Computed formation energy, lattice parameter a and effective hole mass for crystals of space group I-4

For 7 crystals of space group I-4, the formation energy, lattice parameter a and effective hole mass were calculated with BEEF-vdW using VASP 6.6.1, and the results are given in the following table.

| crystal | formation energy (eV/atom) | a (Å) | hole mass (mₑ) |
|---|---|---|---|
| MgBeGe2As4 | -0.178 | 5.71 | 0.15 |
| MgBeSi2As4 | -0.202 | 5.63 | 0.25 |
| MgCdGe2P4 | -0.221 | 5.82 | 0.25 |
| MgCdSn2P4 | -0.225 | 5.98 | 0.21 |
| AlAgSnTe4 | -0.267 | 6.43 | 0.23 |
| ZnBeGe2N4 | -0.332 | 4.41 | 0.50 |
| MgCuAgSiSe4 | -0.512 | 5.84 | 0.34 |

- The largest effective hole mass in the table was that of ZnBeGe2N4 (0.50 mₑ), and the smallest was that of MgBeGe2As4 (0.15 mₑ).
- Crystals with a higher formation energy tended to have a smaller effective hole mass.
- This tendency did not hold for MgBeSi2As4 and MgCdSn2P4. Although MgBeSi2As4 had the higher formation energy (-0.202 eV/atom against -0.225 eV/atom), its effective hole mass of 0.25 mₑ was larger than the 0.21 mₑ of MgCdSn2P4.